The table below lists the energy above the bulk, layer spacing and band gap of 6 sheets that contain chlorine, calculated with vdW-DF-C09 in SIESTA.

| crystal | form | energy above the bulk (J/m²) | layer spacing (Å) | band gap (eV) |
|---|---|---|---|---|
| VBrClO | 3 layers | 0.411 | 6.0088 | 0.00 |
| CrCl3 | 2 layers | 0.392 | 5.5787 | 1.66 |
| Ag4I2BrCl | 2 layers | 0.380 | 5.8470 | 1.38 |
| YCl | 2 layers | 0.373 | 9.1521 | 0.00 |
| ZrNCl | 2 layers | 0.310 | 9.1446 | 1.74 |
| CrClO | 2 layers | 0.319 | 7.5941 | 0.55 |

Crystals with a larger layer spacing mostly have a lower energy above the bulk, though not in every case. One exception: VBrClO has the larger layer spacing (6.0088 Å against 5.5787 Å for CrCl3), yet its energy above the bulk (0.411 J/m²) is higher than that of CrCl3 (0.392 J/m²).